We report the Poisson's ratio, shear modulus, bulk modulus and elastic constant C11 of 10 crystals of four elements, calculated at the PET-OMat-S+D3(BJ) level with UPET.

\begin{tabular}{lrrrrr}
\hline
crystal & structure & Poisson's ratio & shear modulus (GPa) & bulk modulus (GPa) & C11 (GPa) \\
\hline
MgCd2Te2Se & P3m1 & 0.36 & 12.5 & 42 & 62.40 \\
Mg3Zn3Te5S & P3m1 & 0.34 & 16.1 & 46 & 69.76 \\
AlGa2In3Sb6 & P3m1 & 0.30 & 20.1 & 44 & 72.13 \\
AlGaIn2Sb4 & P-4m2 & 0.30 & 21.2 & 45 & 78.42 \\
Ga4InSbAs4 & R3m & 0.27 & 31.4 & 59 & 104.49 \\
Al2GaAsP2 & I-4m2 & 0.26 & 45.0 & 81 & 150.38 \\
AlGa7As6P2 & R3 & 0.23 & 45.6 & 69 & 131.04 \\
Sr2VGaO6 & Fm-3m & 0.25 & 99.2 & 166 & 280.48 \\
LiMg6InO8 & P4/mmm & 0.23 & 103.8 & 154 & 278.75 \\
Sc2Ga3InN6 & P3m1 & 0.25 & 118.5 & 200 & 383.72 \\
\hline
\end{tabular}

The 7 crystals that contain gallium have a mean Poisson's ratio of 0.27, compared with 0.31 for the rest. As a general tendency, the shear modulus is lower in crystals whose Poisson's ratio is higher. Sc2Ga3InN6 and AlGa7As6P2 go against this trend: Sc2Ga3InN6 has the higher Poisson's ratio of the two (0.25 against 0.23), yet its shear modulus is higher (118.5 GPa against 45.6 GPa).